### Volume per atom and density of crystals of space group F-43m

For 6 crystals of space group F-43m, the table gives the volume per atom and density as calculated with PBE. The calculations were run in VASP.

| crystal | volume per atom (Å³) | density (g/cm³) |
|---|---|---|
| Li2GaC6 | 12.1 | 2.4 |
| Ca4AlTl | 35.6 | 3.0 |
| MgZn4Te | 19.0 | 6.0 |
| PdRu5Si | 22.8 | 6.7 |
| HfH5 | 5.6 | 9.0 |
| CsOs2 | 23.3 | 12.2 |

Knowing the volume per atom of one of these crystals doesn't tell you much about its density. To get the density, divide the mean atomic mass by the volume per atom. If the mass is in u and the volume in Å³, a factor of 1.6605 converts the result to g/cm³. Of all the crystals here, Ca4AlTl has the largest volume per atom (35.6 Å³), while HfH5 has the smallest (5.6 Å³).

As a rule, PBE overestimates volumes slightly compared with measurements, and the densities come out slightly too low as a result.